Crystals of space group R3m: mean nearest-neighbour distance and formation energy

Here we list 14 crystals of space group R3m together with their mean nearest-neighbour distance and formation energy. The values are results of PBEsol calculations that we run in GPAW 26.7.0.

\begin{tabular}{lrr}
\hline
crystal & mean nearest-neighbour distance (Å) & formation energy (eV/atom) \\
\hline
WSiSn2O8 & 1.7567 & -1.8060 \\
Ti2CN & 1.9881 & -0.8783 \\
HfNbCN & 2.2279 & -1.2313 \\
InCuAsCl & 2.4200 & -0.2246 \\
Zr2Co2SbAs & 2.4998 & -0.8722 \\
GaInAs2 & 2.5063 & -0.2331 \\
GaInBiP & 2.5108 & -0.0802 \\
Sc2Ni2SnSe & 2.5254 & -0.8447 \\
Zn2AuPtGe2 & 2.5562 & -0.2407 \\
TiSn3TeSe3S4 & 2.5564 & -0.5281 \\
LiAlTe2 & 2.5837 & -0.5525 \\
AlAuTe2 & 2.6360 & -0.1655 \\
TiCdBi2 & 2.8428 & 0.2147 \\
Ge3SnTe4 & 2.8656 & -0.1260 \\
\hline
\end{tabular}

Ge3SnTe4 shows the largest mean nearest-neighbour distance in the table, at 2.8656 Å, while WSiSn2O8 has the smallest, at 1.7567 Å. In most cases, a higher formation energy goes together with a larger mean nearest-neighbour distance. One departure is seen for InCuAsCl, whose formation energy of −0.2246 eV/atom is higher than the −0.8447 eV/atom of Sc2Ni2SnSe, while its mean nearest-neighbour distance of 2.4200 Å is smaller than the 2.5254 Å of Sc2Ni2SnSe. We see the same break for GaInBiP compared with LiAlTe2. The formation energy of GaInBiP is higher, at −0.0802 eV/atom against −0.5525 eV/atom for LiAlTe2, while its mean nearest-neighbour distance is smaller, at 2.5108 Å against 2.5837 Å.